## Elastic constants C33 of selected crystals of space group P3m1

The table lists the elastic constants C33 of 7 crystals of space group P3m1, calculated at the PET-MAD-S 1.6 level with UPET. Values of the mean atomic mass follow from the formula of each crystal and are not calculation results.

```
crystal      C33 (GPa)  mean atomic mass (u)
LaAlGaSb3        92.92                   100
AlGa2In3As6     131.02                    80
AlGa2As3        134.76                    65
AgAuPd2Sn       185.98                   127
Cd2HgSe3         74.82                   110
Nb2VCN2         719.99                    46
AuPd2SnSb       179.76                   130
```

The present results reveal no clear association between elastic constant C33 and mean atomic mass. The highest elastic constant C33 in the table, 719.99 GPa, belongs to Nb2VCN2, and the lowest, 74.82 GPa, to Cd2HgSe3.